For 9 crystals that contain oxygen, the formation energy and maximum atomic spin moment were calculated with PBEsol using Quantum ESPRESSO 7.5. The results are collected in the following table. The mean atomic mass is not a product of the calculations. It is fixed by the chemical formula.

| crystal | formation energy (eV/atom) | mean atomic mass (u) | max. spin moment of an atom (μB) |
|---|---|---|---|
| LiVPO5 (C2/m) | -2.345 | 21 | 0.75 |
| MnSnO3 (R3c) | -1.556 | 44 | 3.91 |
| AlNi2O4 (spinel) | -1.517 | 30 | 1.17 |
| TiTaO4 (P-4m2) | -2.808 | 49 | 0.52 |
| MnCoAg2O4 (I-4m2) | -0.596 | 49 | 3.15 |
| Ba2CoCu2SeSO2 (Cmmm) | -1.331 | 67 | 1.96 |
| La2AlRuO6 (I4/m) | -2.773 | 50 | 0.54 |
| Ba3VMnO8 (R3m) | -2.672 | 50 | 1.37 |
| La2TiGaO6 (R-3) | -3.020 | 49 | 0.56 |

There is a general tendency for the formation energy to be higher in crystals whose maximum atomic spin moment is larger. MnSnO3 and Ba2CoCu2SeSO2 run against this tendency. MnSnO3 has the larger maximum atomic spin moment of the two (3.91 μB against 1.96 μB), yet its formation energy is lower (-1.556 eV/atom against -1.331 eV/atom). Not all of the crystals considered need be obtainable in practice. Calculations of this kind do not decide the matter, and some exist only on paper.